Crystals of space group I4/m that contain oxygen and their calculated maximum atomic spin moment and density

The table lists the maximum atomic spin moment and density of 16 crystals of space group I4/m that contain oxygen, calculated with PBE in VASP. The mean atomic mass requires no calculation, since it is fixed by the chemical formula.

```
crystal    mean atomic mass (u)  max. spin moment of an atom (μB)  density (g/cm³)
Sr2CoReO6                    52                              2.33             6.83
MoO2                         43                              1.80             4.87
Sr2CuWO6                     52                              0.58             6.70
Sr2TiRuO6                    42                              1.39             5.67
ZrRuPb2O6                    70                              1.38             8.65
Sr2ZrRuO6                    46                              1.41             5.79
Sr2CuTeO6                    46                              0.59             5.86
Ca2VSbO6                     35                              1.78             4.80
RuSnPb2O6                    73                              1.36             9.05
Sr2HfRuO6                    55                              1.40             6.96
Na4RhO4                      29                              1.58             3.43
TiRuPb2O6                    66                              1.35             8.73
Ca2RuSnO6                    40                              1.44             5.27
Ca2NiWO6                     42                              1.57             5.89
Sr2NbRuO6                    47                              0.77             6.03
NiWPb2O6                     75                              1.60             9.72
```

The density of NiWPb2O6, 9.72 g/cm³, is the highest density in the set. At the other end lies Na4RhO4, with 3.43 g/cm³. Across the table, density and mean atomic mass tend to increase together: crystals with a higher density mostly have a higher mean atomic mass. The tendency does not hold for Ca2NiWO6 relative to Sr2ZrRuO6: with 5.89 g/cm³ against 5.79 g/cm³, Ca2NiWO6 has the higher density, but its mean atomic mass of 42 u is lower than that of Sr2ZrRuO6, 46 u.